Tin-doped crystals: calculated density of states near the Fermi level and distance to the site's neighbours

The table lists the density of states near the Fermi level and distance to the site's neighbours of 18 tin-doped crystals, calculated with PBEsol in the unnamed plane-wave code.

```
crystal    crystal structure                      defect  DOS within 0.4 eV of the Fermi level (states/eV per atom)  mean distance to neighbours (Å)
PtGe                    Pnma  Sn-doped, cell of 32 atoms                                                       0.27                             2.68
AlCuPt2               P4/mmm  Sn-doped, cell of 32 atoms                                                       0.22                             2.75
AlPt2                   Pnma  Sn-doped, cell of 24 atoms                                                       0.36                             2.75
La2BiO2               I4/mmm  Sn-doped, cell of 25 atoms                                                       0.21                             3.89
TaV2             cubic Laves  Sn-doped, cell of 24 atoms                                                       1.15                             3.00
Ti3AlC                 Pm-3m  Sn-doped, cell of 35 atoms                                                       0.71                             2.97
Ca2Al7Cu                Cmm2  Sn-doped, cell of 30 atoms                                                       0.28                             2.73
Nb2AlC              P6_3/mmc  Sn-doped, cell of 32 atoms                                                       0.36                             3.00
ZrAl2Ga               I4/mmm  Sn-doped, cell of 36 atoms                                                       0.31                             2.96
InAs               rock salt  Sn-doped, cell of 32 atoms                                                       0.54                             2.83
Ta2SiGe                 Pmm2  Sn-doped, cell of 32 atoms                                                       0.40                             2.92
Ti3SeS2                   Cm  Sn-doped, cell of 36 atoms                                                       0.39                             2.66
GaCuSe2                 P3m1  Sn-doped, cell of 36 atoms                                                       0.16                             2.90
AlP                NiAs type  Sn-doped, cell of 72 atoms                                                       0.19                             2.63
Cr3Si                  Pm-3n  Sn-doped, cell of 32 atoms                                                       0.74                             2.69
BaMgAgGe2              I-4m2  Sn-doped, cell of 25 atoms                                                       0.28                             2.81
Ti4Co7Ge6              Im-3m  Sn-doped, cell of 34 atoms                                                       0.78                             2.50
FeCo2Ge              Heusler  Sn-doped, cell of 32 atoms                                                       1.11                             2.54
```

The table reveals no consistent connection between distance to the site's neighbours and density of states near the Fermi level. Separating the 3 crystals that contain copper from the others gives mean density of states near the Fermi level values of 0.22 states/eV per atom and 0.52 states/eV per atom, respectively.